Calculations with r2SCAN in VASP provided the band gaps of the 9 crystals of space group Fm-3m in the table. Prior to these calculations, the crystal structures were relaxed with PBEsol. Mean atomic masses were computed from the formula of each crystal and are not results of the calculations.

| crystal | band gap (eV) | mean atomic mass (u) |
|---|---|---|
| Li2TaNbO6 | 2.413 | 38 |
| Sr2TaInO6 | 4.936 | 57 |
| BaSrHf2O6 | 4.248 | 68 |
| Sr2NbInO6 | 4.224 | 48 |
| TiCoBi2O6 | 0.000 | 62 |
| K2SnBr6 | 1.492 | 75 |
| Cs2YAgCl6 | 4.455 | 68 |
| Ca2OsH6 | 3.112 | 31 |
| Sr2VInO6 | 1.968 | 44 |

With 4.936 eV, the band gap of Sr2TaInO6 is the largest in the set. With 0.000 eV, that of TiCoBi2O6 is the smallest. Sorting the crystals by band gap does not produce any clear ordering in mean atomic mass. Along Sr2VInO6 1.968 eV, Sr2NbInO6 4.224 eV, Sr2TaInO6 4.936 eV, where only one element changes, going down its group, the band gap increases monotonically.